Computed density and band gap for crystals of space group Cmc2_1

The table below lists the density and band gap of 13 crystals of space group Cmc2_1, calculated with PBEsol in VASP 6.6.1.

```json
[
  {"crystal": "MgZrTiO5", "density (g/cm³)": 4.09, "band gap (eV)": 3.270},
  {"crystal": "Mg3Se2S", "density (g/cm³)": 2.93, "band gap (eV)": 2.732},
  {"crystal": "Ba2Nb2O7", "density (g/cm³)": 5.95, "band gap (eV)": 2.636},
  {"crystal": "La2TiGeO7", "density (g/cm³)": 6.29, "band gap (eV)": 2.563},
  {"crystal": "Al3P2N", "density (g/cm³)": 2.66, "band gap (eV)": 1.813},
  {"crystal": "Cs2PbO3", "density (g/cm³)": 6.51, "band gap (eV)": 1.577},
  {"crystal": "Pt4Si3Ge", "density (g/cm³)": 12.78, "band gap (eV)": 0.000},
  {"crystal": "Ag2GeO3", "density (g/cm³)": 6.66, "band gap (eV)": 0.000},
  {"crystal": "WMo2N3", "density (g/cm³)": 11.73, "band gap (eV)": 0.000},
  {"crystal": "GaCuO2", "density (g/cm³)": 6.01, "band gap (eV)": 0.000},
  {"crystal": "CrMo2N3", "density (g/cm³)": 8.59, "band gap (eV)": 0.000},
  {"crystal": "CoPt3Si4", "density (g/cm³)": 11.20, "band gap (eV)": 0.000},
  {"crystal": "MoSbP", "density (g/cm³)": 7.87, "band gap (eV)": 0.000}
]
```

Across the table, the band gap is usually smaller where the density is higher. The tendency does not hold for MgZrTiO5 and Al3P2N: MgZrTiO5 has the higher density of the two, 4.09 g/cm³ against 2.66 g/cm³, but its band gap, 3.270 eV, is larger than that of Al3P2N, 1.813 eV. For the 3 crystals that contain molybdenum, the mean density comes to 9.40 g/cm³, whereas the other crystals average 6.51 g/cm³. In most cases, PBEsol gives band gaps smaller than the measured ones.